## Mean nearest-neighbour distance and density for a set of crystals that contain selenium

For this exercise we computed the mean nearest-neighbour distance and density of 6 crystals that contain selenium with PBEsol, using VASP 6.6.1, and collected the results in the following table.

| crystal | structure | mean nearest-neighbour distance (Å) | density (g/cm³) |
|---|---|---|---|
| MgSe2 | P6_3/mmc | 2.50 | 4.1 |
| RbMn2AsSe | I-4m2 | 2.58 | 4.3 |
| MgCd4Hg3Se4S4 | P3m1 | 2.54 | 6.0 |
| SrPbSe2 | P4/mmm | 3.08 | 6.4 |
| Zn3Hg3Te4Se2 | Cm | 2.58 | 6.9 |
| CdSn2Pb3Se6 | Cmmm | 2.91 | 7.5 |

If you plot the mean nearest-neighbour distance against the density, most points follow a rising trend, so a higher density usually means a larger mean nearest-neighbour distance. You can see an exception in MgCd4Hg3Se4S4 and RbMn2AsSe: MgCd4Hg3Se4S4 has the higher density of the two, 6.0 g/cm³ compared with 4.3 g/cm³, and still its mean nearest-neighbour distance (2.54 Å) is smaller than that of RbMn2AsSe (2.58 Å). As for the mean nearest-neighbour distance, the two ends of the range are marked by SrPbSe2 with 3.08 Å and by MgSe2 with 2.50 Å.